### Calculated surface energy and mean nearest-neighbour distance of films with (0001) faces

Calculations with PET-OMAD-S in UPET 0.3.1 gave the surface energy and mean nearest-neighbour distance of 13 films with (0001) faces. These values are collected in the table.

| crystal | crystal structure | film | surface energy (J/m²) | mean nearest-neighbour distance (Å) |
|---|---|---|---|---|
| TaW3(0001) | R-3m | 4.6 Å | 3.685 | 2.527 |
| B(0001) | R-3m | 4.2 Å | 3.440 | 1.713 |
| Ru(0001) | hcp | 8.5 Å | 2.762 | 2.551 |
| GaRu3(0001) | P6_3/mmc | 10.8 Å | 1.974 | 2.615 |
| Ti(0001) | hcp | 9.2 Å | 1.904 | 2.741 |
| ScZn3(0001) | P6_3/mmc | 8.6 Å | 1.275 | 2.678 |
| Al(0001) | P6_3/mmc | 7.1 Å | 0.973 | 2.833 |
| Ag(0001) | hcp | 4.7 Å | 0.959 | 2.854 |
| Nb3Te4(0001) | P6_3/m | 7.3 Å | 0.882 | 2.709 |
| Li2AgP(0001) | P6_3/mmc | 15.3 Å | 0.446 | 2.495 |
| HgSn3(0001) | P6_3/mmc | 5.5 Å | 0.314 | 3.192 |
| Sb(0001) | R-3m | 11.0 Å | 0.278 | 2.911 |
| K(0001) | hcp | 7.8 Å | 0.063 | 4.628 |

The mean nearest-neighbour distance tends to fall as the surface energy rises. It is mostly smaller where the surface energy is higher. Ti(0001) is an exception. Its surface energy is higher than that of Li2AgP(0001), 1.904 J/m² against 0.446 J/m². Yet its mean nearest-neighbour distance is larger, 2.741 Å against 2.495 Å. TaW3(0001) has the highest surface energy in the table, at 3.685 J/m². K(0001) has the lowest, at 0.063 J/m².